Table of crystals that contain selenium: mean nearest-neighbour distance, density and density of states near the Fermi level

Calculated mean nearest-neighbour distance, density and density of states near the Fermi level are given for 13 crystals that contain selenium. The calculations were done with optB88-vdW in CP2K 2026.2.

| crystal | structure | mean nearest-neighbour distance (Å) | density (g/cm³) | DOS within 0.2 eV of the Fermi level (states/eV per atom) |
|---|---|---|---|---|
| Hf5Se4 | I4/m | 2.78 | 10.424 | 0.479 |
| GeSe2 | CdI2 type | 2.62 | 5.337 | 0.310 |
| PtWSe4 | P2/m | 2.56 | 8.415 | 0.540 |
| CuSbSe2 | R3m | 2.54 | 5.272 | 0.454 |
| Zn4As2Se | P-6m2 | 2.42 | 4.633 | 0.086 |
| TaWTe2Se2 | P3m1 | 2.67 | 8.625 | 0.507 |
| Zr5Se4 | I4/m | 2.81 | 6.351 | 0.654 |
| NbWSe4 | P-6m2 | 2.59 | 7.404 | 0.479 |
| TaMoTe2Se2 | P3m1 | 2.66 | 7.665 | 0.508 |
| TaPt2Se6 | C2/m | 2.57 | 8.397 | 0.496 |
| Cd4As2Se | P-6m2 | 2.63 | 5.196 | 0.100 |
| PtSeS | I2_12_12_1 | 2.37 | 8.083 | 0.664 |
| Zr2TeSeS2 | P3m1 | 2.65 | 4.891 | 0.219 |

At the top of the range in density stands Hf5Se4, with 10.424 g/cm³. At the bottom stands Zn4As2Se, with 4.633 g/cm³. Crystals with a higher density mostly have a higher density of states near the Fermi level as well. This is a tendency, not a strict rule. Against this tendency, the density of states near the Fermi level of Hf5Se4 (0.479 states/eV per atom) is lower than that of Zr5Se4 (0.654 states/eV per atom), although Hf5Se4 has a higher density (10.424 g/cm³ against 6.351 g/cm³). Compare CuSbSe2 and Cd4As2Se. Their density is close (5.272 g/cm³, 5.196 g/cm³). Their density of states near the Fermi level clearly differs (0.454 states/eV per atom, 0.100 states/eV per atom). Averaged over the 3 crystals that contain platinum, the density is 8.298 g/cm³. Averaged over the others, it is 6.580 g/cm³.